# Computed minimum direct gap, mean nearest-neighbour distance and formation energy in crystals of two elements

This table holds the minimum direct gap, mean nearest-neighbour distance and formation energy of 10 crystals of two elements. All values were computed in VASP 6.6.1 at the SCAN level.

```
crystal  structure  minimum direct gap (eV)  mean nearest-neighbour distance (Å)  formation energy (eV/atom)
AlAs          Pa-3                      0.7                               2.4081                     -0.4277
MoSi2       P6_222                      0.7                               2.5504                     -0.4204
Si3Ge          R3m                      1.5                               2.3597                      0.0178
WO3        P-42_1m                      1.5                               1.7892                     -2.2856
TlCl     CsCl type                      2.4                               3.3086                     -1.1181
TlCl     rock salt                      2.6                               3.1964                     -1.1130
AlN       P6_3/mmc                      4.1                               1.8981                     -1.6029
AlN      NiAs type                      6.0                               2.0302                     -1.3798
AlN      rock salt                      6.6                               2.0136                     -1.5500
B2O3        Cmc2_1                      9.6                               1.4227                     -2.6195
```

The formation energy is highest for Si3Ge (0.0178 eV/atom) and lowest for B2O3 (-2.6195 eV/atom). As a tendency, the crystals with the larger mean nearest-neighbour distances are also those with the higher formation energies, with some exceptions. One case against the tendency: TlCl (CsCl type) has a mean nearest-neighbour distance of 3.3086 Å and Si3Ge one of 2.3597 Å, but the formation energy of TlCl (CsCl type) (-1.1181 eV/atom) is lower than that of Si3Ge (0.0178 eV/atom).